Calculated electron affinity, ionisation energy and band gap for films with (11-20) faces

The table below gives the electron affinity, ionisation energy and band gap for 10 films with (11-20) faces. All numbers come from r2SCAN calculations run in VASP 6.6.1. A relaxation with PBEsol was done first. The calculations here use the resulting structures.

```
crystal            crystal structure    film  electron affinity (eV)  ionisation energy (eV)  band gap (eV)
SrAl2Si2(11-20)                P-3m1   8.4 Å                     3.1                     3.8          0.625
YCuSO(11-20)                     R3m  11.4 Å                     2.2                     4.0          1.834
Ge3C(11-20)                      R3m   3.6 Å                     4.2                     4.8          0.609
GeSnTeS(11-20)                   R3m   4.2 Å                     3.8                     5.0          1.246
B2PN(11-20)                      R3m   7.2 Å                     4.7                     5.1          0.441
Ga3AsP2(11-20)                  P3m1   3.9 Å                     3.7                     5.7          1.996
InTlS2(11-20)                   R-3m   7.7 Å                     4.4                     5.7          1.323
MgCd3Te2S2(11-20)                R3m   4.3 Å                     3.3                     6.0          2.672
MgZn3O4(11-20)                  P3m1   6.5 Å                     3.9                     6.1          2.247
BN(11-20)                   wurtzite   7.6 Å                     2.3                     6.9          4.554
```

- The columns for ionisation energy and band gap show a trend. The band gap mostly increases as the ionisation energy increases.
- The trend does not hold for B2PN(11-20) and YCuSO(11-20). B2PN(11-20) has an ionisation energy of 5.1 eV, while YCuSO(11-20) has 4.0 eV. However, B2PN(11-20) has a band gap of 0.441 eV, which is smaller than the 1.834 eV of YCuSO(11-20).
- Among these crystals, the band gap is largest for BN(11-20), with 4.554 eV. It is smallest for B2PN(11-20), with 0.441 eV.